Crystals that contain silicon: formation energy and longitudinal speed of sound

For 9 crystals that contain silicon, the formation energy and longitudinal speed of sound were calculated at the r2SCAN level using the unnamed plane-wave code. The results are collected in the following table.

```
crystal                formation energy (eV/atom)  longitudinal speed of sound (km/s)
ZrSi2 (Cmcm)                               -0.663                                 7.3
HfNbSi (P3m1)                              -0.170                                 4.7
SiSn (Imm2)                                 0.213                                 5.1
ZrPtSi (half-Heusler)                      -1.147                                 5.3
ZrHfSiB (P4/mmm)                           -0.434                                 5.6
Si3Sn5 (P-43m)                              0.141                                 4.7
Si3Ge4Sn (P-43m)                            0.059                                 5.7
Si7C (Pm)                                   0.171                                 9.2
TiSiC2 (P3m1)                              -0.289                                 9.3
```

Of all entries, SiSn has the highest formation energy (0.213 eV/atom) and ZrPtSi the lowest (-1.147 eV/atom). Plotting the longitudinal speed of sound against the formation energy for these entries gives no recognizable trend.